### Computed mean nearest-neighbour distance, maximum zone-centre phonon frequency without LO shift, bulk modulus and shear modulus of crystals of four elements

For 13 crystals of four elements, the following table gives the mean nearest-neighbour distance, maximum zone-centre phonon frequency without LO shift, bulk modulus and shear modulus. These values come from calculations with rigid-ion Morse, carried out in LAMMPS 22 Jul 2025.

<table>
<tr><th>crystal</th><th>structure</th><th>mean nearest-neighbour distance (Å)</th><th>max. phonon at Γ, no LO shift (cm⁻¹)</th><th>bulk modulus (GPa)</th><th>shear modulus (GPa)</th></tr>
<tr><td>BaCaSn2O6</td><td>Amm2</td><td>2.17</td><td>786</td><td>141</td><td>87</td></tr>
<tr><td>Ba3Ti2SnO9</td><td>P-3m1</td><td>2.17</td><td>757</td><td>160</td><td>88</td></tr>
<tr><td>Ba2GeSnO6</td><td>P4/mmm</td><td>2.13</td><td>708</td><td>167</td><td>97</td></tr>
<tr><td>Sr4GeSnO8</td><td>C2/m</td><td>2.11</td><td>878</td><td>121</td><td>60</td></tr>
<tr><td>BaSc2TiO6</td><td>Imm2</td><td>2.01</td><td>872</td><td>137</td><td>61</td></tr>
<tr><td>Mg2Sc3AlO8</td><td>R-3m</td><td>2.00</td><td>792</td><td>169</td><td>73</td></tr>
<tr><td>CrCuSn2O6</td><td>R3</td><td>1.99</td><td>796</td><td>145</td><td>83</td></tr>
<tr><td>ZrMn2GeO6</td><td>R3</td><td>1.97</td><td>895</td><td>194</td><td>97</td></tr>
<tr><td>Sc2ZnSiO6</td><td>P2_1/c</td><td>1.89</td><td>853</td><td>182</td><td>95</td></tr>
<tr><td>MgZnGe2O6</td><td>R3</td><td>1.88</td><td>865</td><td>189</td><td>90</td></tr>
<tr><td>Ti2SiGeO8</td><td>C2/m</td><td>1.87</td><td>942</td><td>260</td><td>139</td></tr>
<tr><td>Si2GeSnO8</td><td>P2/m</td><td>1.83</td><td>969</td><td>274</td><td>126</td></tr>
<tr><td>CaLi2SiO4</td><td>P3_121</td><td>1.79</td><td>908</td><td>97</td><td>35</td></tr>
</table>

A general trend links the two properties, in that a larger mean nearest-neighbour distance usually comes with a lower maximum zone-centre phonon frequency without LO shift. A counterexample is provided by Sr4GeSnO8, whose mean nearest-neighbour distance of 2.11 Å is larger than the 1.99 Å of CrCuSn2O6, while its maximum zone-centre phonon frequency without LO shift (878 cm⁻¹) is nevertheless higher than the 796 cm⁻¹ of CrCuSn2O6.